## A survey of volume per atom, band gap and effective hole mass in crystals of space group P1

The table below lists the volume per atom, band gap and effective hole mass of 9 crystals of space group P1, all calculated with PBE in GPAW.

| crystal | volume per atom (Å³) | band gap (eV) | hole mass (mₑ) |
|---|---|---|---|
| Si9Ge3N16 | 11.285 | 3.7 | 1.509 |
| Mg4SiGe3N8 | 11.818 | 3.0 | 1.809 |
| Y2TaNbO8 | 12.139 | 2.9 | 1.906 |
| SiGe2SnO8 | 16.368 | 2.9 | 3.667 |
| Al5InAs3P3 | 23.018 | 1.5 | 0.261 |
| Ga4SeS5 | 23.294 | 1.4 | 0.563 |
| NaAg3Ge2S6 | 23.710 | 0.8 | 1.515 |
| Al5Sb2AsP2 | 24.729 | 1.3 | 0.289 |
| Cs4GaB3Se12 | 31.940 | 1.6 | 1.609 |

The band gap and the volume per atom broadly run against each other: where the band gap is larger, the volume per atom is usually smaller. A counterexample is provided by Cs4GaB3Se12 and Ga4SeS5. With a band gap of 1.6 eV, Cs4GaB3Se12 lies above Ga4SeS5 at 1.4 eV, but its volume per atom, at 31.940 Å³, is larger than the 23.294 Å³ found for Ga4SeS5. In this set, no crystal exceeds Si9Ge3N16 in band gap (3.7 eV), and none falls below NaAg3Ge2S6 (0.8 eV). The 3 crystals that contain silicon have a mean band gap of 3.2 eV, the others one of 1.6 eV.

As a rule, the band gaps from PBE fall below those found in measurements. It should be kept in mind that some of these crystals exist only on paper. The calculations do not show whether each of them can actually be made.